The table lists the mean nearest-neighbour distance and electron affinity of 12 films that contain arsenic, calculated with r2SCAN in VASP.

```
crystal	crystal structure	film	mean nearest-neighbour distance (Å)	electron affinity (eV)
In3As2P(100)	I-4m2	6.4 Å	2.59	4.4
Al2InSb2As(010)	Cm	8.7 Å	2.55	3.9
In2AsP(11-20)	P3m1	8.4 Å	2.55	3.9
Ga3Sb2As(010)	Imm2	6.3 Å	2.54	4.7
TiRhAs(110)	half-Heusler	10.3 Å	2.47	4.0
GaAs(110)	zinc blende	22.0 Å	2.44	4.0
AlCdAsSe(11-20)	R3m	4.1 Å	2.43	3.4
AlAs(11-20)	wurtzite	6.0 Å	2.43	4.4
AlInAsP(11-20)	P3m1	8.2 Å	2.41	3.7
Al3AsP2(010)	Imm2	17.6 Å	2.36	4.4
B3SbAs2(010)	Imm2	15.7 Å	2.10	4.7
ScAsO4(110)	I4_1/amd	7.1 Å	1.77	4.2
```

The mean nearest-neighbour distance ranges from 1.77 Å for ScAsO4(110) to 2.59 Å for In3As2P(100). Knowing the mean nearest-neighbour distance of a crystal in this table does not allow a useful estimate of its electron affinity. With mean nearest-neighbour distances of 2.55 Å and 2.54 Å, Al2InSb2As(010) and Ga3Sb2As(010) are almost equal in mean nearest-neighbour distance. Their electron affinities, 3.9 eV and 4.7 eV, are not.